Calculated values of density, minimum optical phonon frequency, band gap and maximum zone-centre phonon frequency without LO shift across crystals that contain strontium

The table below lists the calculated density, minimum optical phonon frequency, band gap and maximum zone-centre phonon frequency without LO shift of 9 crystals that contain strontium. All values were obtained with PBEsol in the unnamed code.

| crystal | structure | density (g/cm³) | min. optical phonon at Γ (cm⁻¹) | band gap (eV) | max. phonon at Γ, no LO shift (cm⁻¹) |
|---|---|---|---|---|---|
| BaSrZrSnO6 | Pmmm | 6.296 | −87.73 | 3.57 | 778.7 |
| Sr2LaNbO6 | Fm-3m | 5.321 | −210.75 | 3.09 | 834.7 |
| BaSrCu2S2F2 | P4mm | 5.471 | 66.35 | 1.63 | 305.7 |
| BaSrTe2 | R-3m | 5.130 | 80.00 | 1.47 | 133.8 |
| Sr2AgPt | R3m | 5.887 | 64.09 | 0.00 | 173.5 |
| Sr6CSN2 | P4/mmm | 4.075 | −182.22 | 0.00 | 453.6 |
| SrCu2N2 | P2/m | 5.930 | 75.21 | 0.00 | 696.3 |
| SrCuGe3 | I4mm | 6.287 | 95.29 | 0.00 | 222.7 |
| Sr2HgPt | R3m | 6.809 | 48.81 | 0.00 | 138.1 |

Within this table, the density and the minimum optical phonon frequency show no clear relation to each other. The density of BaSrZrSnO6 (6.296 g/cm³) is close to that of SrCuGe3 (6.287 g/cm³), whereas their minimum optical phonon frequency is clearly different (−87.73 cm⁻¹ and 95.29 cm⁻¹). Band gaps calculated with PBEsol are usually smaller than measured ones. Imaginary phonon frequencies appear in the table as negative values. Where they occur, the structure cannot be regarded as stable in this form.